Table of densities of states near the Fermi level for crystals that contain carbon

The table covers 11 crystals that contain carbon. Their densities of states near the Fermi level were obtained from calculations with PBEsol in GPAW. The mean atomic mass follows directly from the composition and is not a calculated quantity.

| crystal | structure | DOS within 0.2 eV of the Fermi level (states/eV per atom) | mean atomic mass (u) |
|---|---|---|---|
| TaWSiC | C2/m | 0.401 | 101 |
| Ta2CN | I4_1/amd | 0.411 | 97 |
| Cr2CN | P-3m1 | 0.944 | 33 |
| RbB3C5 | Amm2 | 0.183 | 20 |
| CsB3C5 | Amm2 | 0.183 | 25 |
| Cr4AlGeC2 | P-6m2 | 0.904 | 41 |
| GePbC | P3m1 | 0.321 | 97 |
| TaNbV2C4 | P4/mmm | 0.501 | 53 |
| NbGeSnC | P3m1 | 0.651 | 74 |
| Mg2Co3Cu3C2 | P-4m2 | 0.595 | 44 |
| Cr2GeC | P6_3/mmc | 0.943 | 47 |

Of the entries, 3 contain chromium. Their mean density of states near the Fermi level is 0.930 states/eV per atom, compared with 0.406 states/eV per atom for the remainder. There is no clear relation between density of states near the Fermi level and mean atomic mass in this table.

Calculations of this kind say nothing about synthesisability. Some of the crystals listed are known only on paper.